We look at 9 crystals of three elements in this table. The maximum atomic spin moments were calculated with HSE06, using the unnamed plane-wave code. We did not relax the structures with the same method. That step was done with PBEsol. Unlike the other columns, the mean atomic mass depends only on the formula.

```
crystal,structure,max. spin moment of an atom (μB),mean atomic mass (u)
Li2MnN2,P-3m1,2.80,19
MgV2O4,spinel,1.53,27
CaRuO3,cubic perovskite,1.11,38
Sr2MnO4,I4/mmm,2.55,42
MnInO3,P6_3/mmc,3.33,44
BaMnO3,cubic perovskite,2.61,48
Fe2Ni2N,P4/mmm,2.83,49
MnIn2O4,spinel,4.11,50
DyRh3C,Pm-3m,5.11,97
```

Crystals with a larger maximum atomic spin moment tend to have a higher mean atomic mass as well. Li2MnN2 and CaRuO3 break the pattern. Li2MnN2 has the larger maximum atomic spin moment, at 2.80 μB against 1.11 μB. Its mean atomic mass, 19 u, is lower than the 38 u of CaRuO3. The mean maximum atomic spin moment is 2.54 μB for the 6 crystals that contain oxygen. It is 3.58 μB for all the others.